## Table of maximum zone-centre phonon frequency without LO shift, Poisson's ratio and elastic constant C11 for crystals that contain palladium

This table covers 11 crystals that contain palladium. Their maximum zone-centre phonon frequency without LO shift, Poisson's ratio and elastic constant C11 were obtained from calculations with MACE-MPA-0 in MACE.

| crystal | structure | max. phonon at Γ, no LO shift (cm⁻¹) | Poisson's ratio | C11 (GPa) |
|---|---|---|---|---|
| CsPd2O3 | R-3m | 457.7 | 0.338 | 93 |
| Fe3Pd | Cu3Au type | 195.0 | 0.370 | 157 |
| Mn2Ni3Pd3 | P-4m2 | 229.7 | 0.309 | 208 |
| Fe2Pd | I4/mmm | 218.6 | 0.343 | 240 |
| MnFeNi5Pd | P4/mmm | 258.0 | 0.280 | 260 |
| VPd3 | Cu3Au type | 212.6 | 0.277 | 262 |
| Pd4Mo | I4/m | 184.3 | 0.321 | 276 |
| FeCoPd | P-3m1 | 226.6 | 0.324 | 283 |
| MnCo5Pd2 | I4/mmm | 227.5 | 0.280 | 290 |
| Co3Cu2Pd | P3m1 | 249.6 | 0.292 | 294 |
| Ni2PdPt | P4mm | 239.7 | 0.331 | 326 |

In these crystals, the Poisson's ratio and the maximum zone-centre phonon frequency without LO shift do not appear to be related in any clear way. The maximum zone-centre phonon frequency without LO shift ranges from 184.3 cm⁻¹ for Pd4Mo to 457.7 cm⁻¹ for CsPd2O3.